# Table of distance to the site's neighbours, change in volume per atom and maximum gap near the Fermi level for point defects in crystals that contain indium

VASP was used with PBE+D3(BJ) to calculate the distance to the site's neighbours, change in volume per atom and maximum gap near the Fermi level of the 10 point defects in crystals that contain indium tabulated below.

| crystal | crystal structure | defect | mean distance to neighbours (Å) | change in volume (%) | max. gap near the Fermi level (eV) |
|---|---|---|---|---|---|
| Ga2InSe3 | P3m1 | S-doped, cell of 36 atoms | 2.3890 | −0.65 | 0.51 |
| NaInO2 | R-3m | 14.3% Pb | 2.5109 | 5.18 | 1.81 |
| GaInTeSe | R3m | As-doped, cell of 28 atoms | 2.4499 | −2.22 | 0.28 |
| GaIn3Se3S | P3m1 | I-doped, cell of 32 atoms | 2.9609 | 1.44 | 0.46 |
| GaInS2 | P-3m1 | 25% Zn, +0.75% biaxial strain in the (0001) plane | 2.3491 | −1.54 | 0.34 |
| GaIn3Se2S2 | P3m1 | I-doped, cell of 32 atoms | 2.8175 | 1.84 | 0.56 |
| GaInSe2 | R3m | Si-doped, cell of 28 atoms | 2.4361 | −0.29 | 0.22 |
| Li2AlInS4 | I-4 | Ga-doped, cell of 32 atoms | 2.2969 | −1.65 | 3.06 |
| GaIn3S4 | P3m1 | 6.25% Cl | 2.7178 | 0.44 | 0.82 |
| Ga3InSe2S2 | P3m1 | Te-doped, cell of 32 atoms | 2.6401 | 2.78 | 0.90 |

Of the crystals listed, As-doped GaInTeSe has the smallest change in volume per atom (−2.22 %) and NaInO2 with 14.3% Pb the largest (5.18 %). There is a broad tendency for a larger change in volume per atom to go with a larger distance to the site's neighbours. The trend does not hold for NaInO2 with 14.3% Pb and I-doped GaIn3Se3S. Although NaInO2 with 14.3% Pb has the larger change in volume per atom of the two (5.18 % versus 1.44 %), its distance to the site's neighbours of 2.5109 Å is smaller than that of I-doped GaIn3Se3S (2.9609 Å).